The volume per atom and density of 16 crystals of space group Pm that contain sulfur were calculated with Stillinger-Weber. The program was LAMMPS 22 Jul 2025. The results are in the table. The mean atomic mass does not come from the calculations. It is found from the formula alone.

| crystal | mean atomic mass (u) | volume per atom (Å³) | density (g/cm³) |
|---|---|---|---|
| Zn7HgS8 | 57 | 20.466 | 4.639 |
| Zn2SeS | 60 | 21.418 | 4.686 |
| Zn8TeSe3S4 | 63 | 22.157 | 4.758 |
| Zn2Cd2SeS3 | 66 | 22.890 | 4.813 |
| Zn3CdSe2S2 | 66 | 22.527 | 4.889 |
| ZnCdSeS | 72 | 23.703 | 5.059 |
| Zn2Cd4Se3S3 | 76 | 24.489 | 5.162 |
| Zn2Cd2TeSeS2 | 78 | 25.085 | 5.182 |
| Zn4Te2SeS | 78 | 24.940 | 5.225 |
| ZnCd4HgS6 | 76 | 23.977 | 5.240 |
| Zn3HgSeS3 | 71 | 21.881 | 5.425 |
| Cd4Te3S | 108 | 31.493 | 5.698 |
| Zn2CdHgSe2S2 | 83 | 23.768 | 5.815 |
| Cd2Hg2Te3S | 130 | 31.350 | 6.891 |
| Zn2Hg4Te3SeS2 | 122 | 27.694 | 7.290 |
| ZnHg3TeSe2S | 123 | 27.116 | 7.538 |

The volume per atom ranges from 20.466 Å³ for Zn7HgS8 to 31.493 Å³ for Cd4Te3S. As a rule, the mean atomic mass is higher in the crystals whose volume per atom is larger. The rule is not strict. Compare Zn2Cd4Se3S3 and Zn2CdHgSe2S2. The volume per atom is larger for Zn2Cd4Se3S3, 24.489 Å³ against 23.768 Å³. Still, the mean atomic mass of Zn2Cd4Se3S3 is lower, 76 u against 83 u. Compare Cd4Te3S and ZnHg3TeSe2S as well. The volume per atom is 31.493 Å³ for Cd4Te3S and 27.116 Å³ for ZnHg3TeSe2S. The larger volume per atom thus belongs to Cd4Te3S. Even so, the mean atomic mass of Cd4Te3S (108 u) is lower than that of ZnHg3TeSe2S (123 u). The mean volume per atom is 27.119 Å³ for the 7 crystals that contain tellurium. For the others it is 22.791 Å³. These calculations do not show whether all of these crystals can be made. Some exist only on paper.